We calculated the electronic permittivity and transverse speed of sound of 7 crystals that contain sulfur with PBEsol, using the unnamed code. The results are given in the table.

\begin{tabular}{lrr}
\hline
crystal & electronic relative permittivity & transverse speed of sound (km/s) \\
\hline
HfSiS4 (I4\_1/amd) & 8.81 & 3.17 \\
AlGaS5 (I-4) & 8.77 & 3.04 \\
Mg2Zn2CdS5 (Imm2) & 5.26 & 2.56 \\
Lu2SO2 (Ima2) & 5.45 & 2.53 \\
Li2Ga2SeS3 (C2) & 5.29 & 2.48 \\
Mg6Se5S (R3) & 4.67 & 2.19 \\
NaGaSnS4 (I-4) & 5.12 & 1.77 \\
\hline
\end{tabular}

HfSiS4 has the highest electronic permittivity, at 8.81, and Mg6Se5S the lowest, at 4.67. There is a tendency for the electronic permittivity to increase with the transverse speed of sound. The tendency does not hold for Mg2Zn2CdS5 and Lu2SO2. Although the transverse speed of sound of Mg2Zn2CdS5 is higher (2.56 km/s against 2.53 km/s), its electronic permittivity is lower (5.26 against 5.45).